# Calculated lattice parameter a and density of crystals of space group P-6

For 6 crystals of space group P-6, the lattice parameter a and density below were calculated with WC using GPAW.

\begin{tabular}{lrr}
\hline
crystal & a (Å) & density (g/cm³) \\
\hline
TaMoC2 & 5.21 & 10.998 \\
TaNbC2 & 5.25 & 10.338 \\
ZrTaC2 & 5.46 & 9.344 \\
Ni3Pd3Si2Ge & 6.15 & 9.057 \\
Fe6SiGeSn & 6.56 & 8.027 \\
Fe6SiGeB & 6.20 & 7.600 \\
\hline
\end{tabular}

Of these crystals, Fe6SiGeSn has the largest lattice parameter a, at 6.56 Å, and TaMoC2 the smallest lattice parameter a, at 5.21 Å. Where the lattice parameter a is larger, the density is mostly lower. The tendency fails for Fe6SiGeSn compared with Fe6SiGeB: lattice parameter a 6.56 Å against 6.20 Å, yet density 8.027 g/cm³ against 7.600 g/cm³, so its density is higher despite its larger lattice parameter a. Mean lattice parameter a: 6.30 Å for the 3 crystals that contain germanium, 5.31 Å for the rest.